Values of effective electron mass, band gap and effective hole mass in crystals of three elements

Here are 11 crystals of three elements with their effective electron mass, band gap and effective hole mass. The values were calculated with PBE, using VASP 6.6.1. The structures were not relaxed with the same method. That step had been done with PBEsol beforehand.

```
crystal   structure  electron mass (mₑ)  band gap (eV)  hole mass (mₑ)
Si3CO8         Cmmm               0.531            2.1            1.40
Li8GeO6      P6_3cm               0.623            3.7            2.28
SiGeO4         C2/m               0.358            3.0            1.27
NaAgCl2        Amm2               0.317            1.7            1.50
SiGe3O8          C2               0.504            3.8            2.83
Hf3Ge3N8         R3               0.329            1.3            1.46
CsGeCl3      P2_1/m               1.358            3.8            2.44
SiSnC2         P3m1               0.413            1.7            0.52
Zr3Si3N8         R3               1.078            2.5            1.54
ZnPbTe2         R3m               0.390            0.5            0.39
Mg2HgS3        P3m1               0.159            0.7            0.35
```

Of the crystals in the table, SiGe3O8 has the largest effective hole mass (2.83 mₑ) and Mg2HgS3 the smallest effective hole mass (0.35 mₑ). The band gap and the effective hole mass mostly move together in this table, with a larger band gap usually meaning a larger effective hole mass. The tendency does not hold for SiGeO4 and NaAgCl2. Although SiGeO4 has a larger band gap (3.0 eV against 1.7 eV), its effective hole mass (1.27 mₑ) is smaller than that of NaAgCl2 (1.50 mₑ). Averaged over the 5 crystals that contain germanium, the effective hole mass is 2.06 mₑ. For the remaining crystals the mean is 0.95 mₑ.